### Maximum zone-centre phonon frequency without LO shift and mean nearest-neighbour distance of crystals of space group P-6m2

The table below collects the maximum zone-centre phonon frequency without LO shift and mean nearest-neighbour distance for 11 crystals of space group P-6m2, computed with PBE in VASP 6.6.1. One column doesn't come from the calculations at all. The mean atomic mass follows directly from each formula.

| crystal | max. phonon at Γ, no LO shift (cm⁻¹) | mean atomic mass (u) | mean nearest-neighbour distance (Å) |
|---|---|---|---|
| InB3N4 | 1257.7 | 25 | 1.62 |
| Y2GaInO6 | 663.7 | 46 | 2.08 |
| Sc3GaN4 | 629.9 | 33 | 2.12 |
| TaVN2 | 627.1 | 65 | 2.14 |
| TaMoN2 | 593.7 | 76 | 2.20 |
| HfTaN2 | 583.2 | 97 | 2.23 |
| Y2MgS4 | 428.1 | 47 | 2.53 |
| CuSi3 | 233.3 | 37 | 2.63 |
| Y2MgSe4 | 292.2 | 74 | 2.66 |
| Y2MgTe4 | 237.8 | 102 | 2.88 |
| InAg9Sn2 | 151.5 | 110 | 2.95 |

- Of all the crystals here, InB3N4 gives the highest maximum zone-centre phonon frequency without LO shift, 1257.7 cm⁻¹, and InAg9Sn2 the lowest maximum zone-centre phonon frequency without LO shift, 151.5 cm⁻¹.
- Most of the time, the crystal with the larger mean nearest-neighbour distance is the one with the lower maximum zone-centre phonon frequency without LO shift.
- Not every pair fits. With 2.66 Å, Y2MgSe4 has a larger mean nearest-neighbour distance than CuSi3 (2.63 Å), and still its maximum zone-centre phonon frequency without LO shift of 292.2 cm⁻¹ is higher than that of CuSi3, 233.3 cm⁻¹.